## Calculated values of elastic constant C12, Poisson's ratio and Young's modulus for a set of crystals that contain silver

This table collects 14 crystals that contain silver. Their elastic constant C12, Poisson's ratio and Young's modulus were calculated with CP2K at the LDA level. The mean atomic mass column needs no calculation of its own, since the formula fixes it.

```
crystal,C12 (GPa),mean atomic mass (u),Poisson's ratio,Young's modulus (GPa)
ZnAg (CsCl type),124,86.6,0.40,80.8
Ag2HgSnSe4 (I-42m),54,106.4,0.39,40.5
TlAgSe2 (I-42d),50,117.5,0.39,37.9
AgGaS2 (I-42d),72,60.4,0.37,63.1
GaAgTe2 (I-42d),46,108.2,0.34,52.8
YAgO2 (P6_3/mmc),71,57.2,0.39,85.2
CdAg (CsCl type),109,110.1,0.40,63.5
Ag2HgSiTe4 (I-42m),45,119.4,0.37,42.6
Al2CuAgTe4 (I-42m),49,92.0,0.33,59.3
YInAg2Se4 (I-4),54,91.9,0.44,21.2
YInAg2S4 (I-4),60,68.5,0.44,25.2
ZnCuAgGeS4 (I-4),72,54.7,0.34,80.5
GaAgSe2 (I-42d),60,83.9,0.36,55.7
AgSbI4 (P3m1),29,122.9,0.40,20.8
```

- Of all entries, AgSbI4 has the lowest elastic constant C12 and ZnAg the highest, at 29 GPa and 124 GPa respectively.
- There is a general trend in the table for the Young's modulus to be higher where the elastic constant C12 is higher.
- An example that goes the other way: the elastic constant C12 of YInAg2S4 (60 GPa) is higher than that of Al2CuAgTe4 (49 GPa), and still YInAg2S4 has a lower Young's modulus, 25.2 GPa compared with 59.3 GPa.

Keep in mind that these results say nothing about whether each crystal can be made. Some are known only from calculations.